Calculations with PBE in GPAW 26.7.0 gave the effective electron mass, mean nearest-neighbour distance, band gap and maximum zone-centre phonon frequency without LO shift of 6 crystals that contain chlorine, which are listed here.

| crystal | electron mass (mₑ) | mean nearest-neighbour distance (Å) | band gap (eV) | max. phonon at Γ, no LO shift (cm⁻¹) |
|---|---|---|---|---|
| YH2Cl (P6/mmm) | 0.651 | 2.3233 | 0.30 | 1296.2 |
| SrAgSeCl (P4/nmm) | 0.225 | 2.8712 | 1.07 | 240.8 |
| LiGaAsCl (I2_12_12_1) | 0.525 | 2.4229 | 1.21 | 319.0 |
| Cs2GaAgCl6 (P-3m1) | 0.740 | 2.7076 | 2.30 | 259.3 |
| MgZnCl4 (Cmmm) | 0.384 | 2.4580 | 3.30 | 316.8 |
| CaClF (P4/nmm) | 0.716 | 2.5770 | 5.66 | 325.8 |

SrAgSeCl shows the largest mean nearest-neighbour distance, 2.8712 Å, while YH2Cl shows the smallest mean nearest-neighbour distance, 2.3233 Å. As a rule, though with exceptions, the crystals with a larger mean nearest-neighbour distance have a lower maximum zone-centre phonon frequency without LO shift. CaClF and LiGaAsCl run against this tendency: CaClF has the larger mean nearest-neighbour distance (2.5770 Å against 2.4229 Å), yet its maximum zone-centre phonon frequency without LO shift is higher (325.8 cm⁻¹ against 319.0 cm⁻¹).